Results for point defects in crystals that contain tin: density of states near the Fermi level, distance to the site's neighbours and change in volume per atom

Using GPAW at the PBEsol level, we calculated the density of states near the Fermi level, distance to the site's neighbours and change in volume per atom of 13 point defects in crystals that contain tin. The results are tabulated below.

| crystal | crystal structure | defect | DOS within 0.4 eV of the Fermi level (states/eV per atom) | mean distance to neighbours (Å) | change in volume (%) |
|---|---|---|---|---|---|
| Si2GeSnC2 | P3m1 | 25% As | 0.151 | 2.05 | -1.41 |
| SnC | R-3m | Sb-doped, cell of 28 atoms | 0.210 | 2.22 | 0.23 |
| Si6SnC | R3m | Sb-doped, cell of 32 atoms | 0.182 | 2.46 | -0.01 |
| SiGe2Sn | R3m | Ga-doped, cell of 32 atoms | 0.118 | 2.48 | -1.65 |
| SiGeSn | P3m1 | 25% Ga | 0.184 | 2.48 | -3.39 |
| Si3Ge2Sn | P3m1 | Sb-doped, cell of 24 atoms | 0.170 | 2.61 | -0.15 |
| SiSn2Pb | Pmm2 | 12.5% In | 0.150 | 2.69 | -0.87 |
| Cu5AuSn2 | Amm2 | 12.5% As | 0.269 | 2.76 | -0.88 |
| Cu2AuSn3 | P6_3/mmc | In-doped, cell of 36 atoms | 0.327 | 2.76 | -0.19 |
| Cu3Au3Sn2 | Amm2 | 16.7% Zn | 0.288 | 2.86 | -0.15 |
| PtSn2 | fluorite | Bi-doped, cell of 24 atoms | 0.374 | 2.88 | 1.18 |
| In2Ag9Sn | P-3m1 | 25% Hg | 0.293 | 2.93 | -0.08 |
| InAu5Sn6 | C2/m | 16.7% Pb | 0.401 | 2.94 | 1.57 |

At 0.401 states/eV per atom, the density of states near the Fermi level of InAu5Sn6 with 16.7% Pb is the highest in the set. At the other end, Ga-doped SiGe2Sn has a density of states near the Fermi level of 0.118 states/eV per atom. On the whole, the density of states near the Fermi level tends to rise with the distance to the site's neighbours.

SiSn2Pb with 12.5% In and Sb-doped SnC go against this tendency. SiSn2Pb with 12.5% In has the larger distance to the site's neighbours (2.69 Å against 2.22 Å), yet its density of states near the Fermi level is lower (0.150 states/eV per atom against 0.210 states/eV per atom). The mean density of states near the Fermi level is 0.159 states/eV per atom among the 6 crystals that contain silicon and 0.309 states/eV per atom among the rest.